### Point defects in crystals that contain germanium: distance to the site's neighbours, density of states near the Fermi level and change in volume per atom

This table gives the distance to the site's neighbours, density of states near the Fermi level and change in volume per atom of 17 point defects in crystals that contain germanium. The figures were calculated, using r2SCAN+rVV10 within the unnamed code.

```
crystal      crystal structure                      defect  mean distance to neighbours (Å)  DOS within 0.4 eV of the Fermi level (states/eV per atom)  change in volume (%)
GeSn6C5                   P3m1                    5.56% Ga                             2.07                                                      0.067                  −1.6
Ge                     diamond   P-doped, cell of 54 atoms                             2.43                                                      0.071                   0.3
SrNi2Ge               P6_3/mmc  Cu-doped, cell of 32 atoms                             2.45                                                      0.555                   0.4
Hf4Co7Ge6                Im-3m  Ni-doped, cell of 34 atoms                             2.49                                                      0.510                   0.4
GeSeS                    P-3m1  Hf-doped, cell of 24 atoms                             2.54                                                      0.168                   1.9
Fe3Ge                    Fm-3m  Sb-doped, cell of 32 atoms                             2.57                                                      0.765                   2.0
NiPdGe                  P4/nmm                    12.5% Fe                             2.59                                                      0.338                   0.1
Cr3Ge                    Pm-3n                     16.7% V                             2.65                                                      0.645                   1.8
NiPt3SiGe3                  Pm                    16.7% Pd                             2.71                                                      0.276                  −0.2
Ge2Sb2Te5                P-3m1  Ir-doped, cell of 36 atoms                             2.72                                                      0.304                  −2.6
Ge2SnSb2Te6                R3m  Ga-doped, cell of 33 atoms                             2.87                                                      0.177                  −0.5
MnGe2Te4                  R-3m  Sn-doped, cell of 28 atoms                             2.93                                                      0.370                   2.0
ScZrGa2Ge2                Amm2  Hf-doped, cell of 36 atoms                             2.96                                                      0.391                  −0.1
FeGe2                   I4/mcm  Sb-doped, cell of 24 atoms                             2.96                                                      0.413                   3.1
InGe2SbTe5                P3m1  As-doped, cell of 36 atoms                             2.97                                                      0.244                  −1.2
ScGeSbTe4                  R3m  Mg-doped, cell of 28 atoms                             3.00                                                      0.112                  −0.9
Ge3Bi2Te6                  R3m  Sb-doped, cell of 33 atoms                             3.14                                                      0.172                  −0.7
```

- Of the crystals listed, Sb-doped Ge3Bi2Te6 has the largest distance to the site's neighbours (3.14 Å) and GeSn6C5 with 5.56% Ga the smallest (2.07 Å).
- The distance to the site's neighbours and the change in volume per atom show no obvious connection across these crystals.
- The 6 crystals that contain tellurium have a mean distance to the site's neighbours of 2.94 Å, the others a mean of 2.58 Å.
- Although Sb-doped FeGe2 and Mg-doped ScGeSbTe4 are almost matched in distance to the site's neighbours (2.96 Å versus 3.00 Å), they are well apart in change in volume per atom (3.1 % versus −0.9 %).